**Volume per atom and band gap of crystals that contain iodine**

The table lists 9 crystals that contain iodine with their volume per atom and band gap. All values come from r2SCAN calculations run in VASP.

\begin{tabular}{lrrr}
\hline
crystal & structure & volume per atom (Å³) & band gap (eV) \\
\hline
RbKIBr & P4/mmm & 43.55 & 4.67 \\
CaI2 & rutile & 42.95 & 3.82 \\
CsSnIBr2 & P4/mmm & 42.78 & 0.47 \\
Rb2AgI3 & P-3m1 & 41.54 & 2.94 \\
LaI3 & P6\_3/m & 41.08 & 2.62 \\
Mg4PI5 & P-62m & 34.93 & 1.83 \\
Cu2HgI4 & P-42m & 33.60 & 0.54 \\
AgHgSI & Pmma & 29.87 & 1.58 \\
YTi2S4I & P4/mmm & 25.78 & 0.00 \\
\hline
\end{tabular}

RbKIBr has the largest band gap here, 4.67 eV. YTi2S4I has the smallest, 0.00 eV. Now compare the band gap with the volume per atom. Crystals whose band gap is larger mostly have a larger volume per atom too. This is a tendency, not a strict rule. Compare Mg4PI5 with CsSnIBr2. The band gap is 1.83 eV for Mg4PI5 and 0.47 eV for CsSnIBr2. The volume per atom is 34.93 Å³ for Mg4PI5 and 42.78 Å³ for CsSnIBr2. So here the trend breaks, since the volume per atom of Mg4PI5 is smaller.